The band gaps of crystals of space group F-43m

Calculations with LDA, run in the unnamed plane-wave code, supply the band gaps of the 7 crystals of space group F-43m in the table. Unlike the other columns, the mean atomic mass needs no calculation, since the formula fixes it.

```
crystal   mean atomic mass (u)  band gap (eV)
ZnTe                      96.5            1.3
Ta8N9                     92.6            0.0
Nb4GaSe8                  82.5            0.0
ZrCu5                     68.2            0.0
MgSe                      51.6            2.5
SrSO4                     30.6            3.7
ZnSO4                     26.9            4.7
```

A larger band gap usually goes with a lower mean atomic mass, although the trend is not strict. ZnTe and Nb4GaSe8 run against this trend: ZnTe has the larger band gap (1.3 eV against 0.0 eV), yet its mean atomic mass is higher, 96.5 u against 82.5 u.